The table below lists 10 crystals of space group Pnma that contain silicon with their maximum zone-centre phonon frequency without LO shift, Poisson's ratio and heat capacity at 300 K. All values were calculated with PBEsol in VASP.

```
crystal  max. phonon at Γ, no LO shift (cm⁻¹)  Poisson's ratio  isobaric heat capacity at 300 K (J/(K·mol of atoms))
ZrSi                                      403            0.231                                                  22.2
TiPdSi                                    411            0.278                                                  22.3
ZrMoSi                                    406            0.266                                                  22.6
HfNiSi                                    407            0.249                                                  22.8
ZrPdSi                                    367            0.263                                                  22.8
HfPdSi                                    369            0.268                                                  22.9
PdSi                                      387            0.327                                                  23.1
NbPtSi                                    430            0.324                                                  23.2
TaPtSi                                    434            0.347                                                  23.3
LuPtSi                                    355            0.301                                                  23.9
```

- On the whole, a higher heat capacity at 300 K goes with a higher Poisson's ratio in this table. Expect some exceptions.
- Not every pair follows this. For HfNiSi the heat capacity at 300 K is 22.8 J/(K·mol of atoms) and the Poisson's ratio is 0.249. For TiPdSi they are 22.3 J/(K·mol of atoms) and 0.278. So the higher heat capacity at 300 K here comes with the lower Poisson's ratio.
- The 3 crystals that contain platinum have a mean Poisson's ratio of 0.324. For the others the mean is 0.269.
- Do not expect a monotonic group trend in Poisson's ratio here. The series is TiPdSi 0.278, ZrPdSi 0.263, HfPdSi 0.268.